8 crystals of space group P-6 that contain nitrogen are listed below with their elastic constant C44, mean nearest-neighbour distance and Debye temperature. All values were calculated with PET-OMat-S in UPET.

| crystal | C44 (GPa) | mean nearest-neighbour distance (Å) | elastic Debye temperature (K) |
|---|---|---|---|
| Ba3Sr3Zn2N6 | 30 | 2.2749 | 282 |
| Si3Pb3N8 | 44 | 1.8654 | 375 |
| HfCrN2 | 105 | 2.0106 | 488 |
| TaVCN | 138 | 2.0355 | 547 |
| ZrWN2 | 154 | 2.1136 | 536 |
| Zr2HfW3N6 | 155 | 2.0774 | 514 |
| ZrHf2W3N6 | 157 | 2.0776 | 493 |
| ZrTa2Nb2WN6 | 172 | 2.0881 | 560 |

For ZrTa2Nb2WN6 the elastic constant C44 is 172 GPa, the highest elastic constant C44 listed. For Ba3Sr3Zn2N6 it is 30 GPa, the lowest elastic constant C44 listed. In most cases, the elastic constant C44 is higher where the Debye temperature is higher. Compare TaVCN and ZrHf2W3N6: Debye temperature 547 K against 493 K, elastic constant C44 138 GPa against 157 GPa. Despite the higher Debye temperature, TaVCN has the lower elastic constant C44. Mean elastic constant C44: 160 GPa for the 4 crystals that contain zirconium, 79 GPa for the rest.